**The mean nearest-neighbour distance and density of crystals of space group P-3m1**

The table below lists the mean nearest-neighbour distance and density of 11 crystals of space group P-3m1, all calculated with r2SCAN in VASP. Whether all of these crystals can be made is not something these calculations show. Some of them exist only on paper.

```
crystal,mean nearest-neighbour distance (Å),density (g/cm³)
Pb3SeS2,3.01,7.68
CaZn2Sb2,2.79,5.38
InAg,2.89,8.70
Al3Ag2,2.58,5.60
Al3Pt2,2.51,9.83
AlCo2Si2,2.27,5.55
Mg3SeO2,2.28,4.03
Ti3Al2W3C4,2.23,8.98
Ni2SnBi,2.59,10.23
CeCuSnH,2.17,7.58
GaMo4P2C,2.33,7.79
```

A first guess might be that mean nearest-neighbour distance and density go together, but in this table they show no clear relation. Two crystals, Al3Ag2 and Ni2SnBi, have nearly equal mean nearest-neighbour distance (2.58 Å, 2.59 Å). Their density, on the other hand, is clearly different: 5.60 g/cm³ compared with 10.23 g/cm³. Among these crystals, Pb3SeS2 has the largest mean nearest-neighbour distance (3.01 Å). The smallest value, 2.17 Å, is found for CeCuSnH.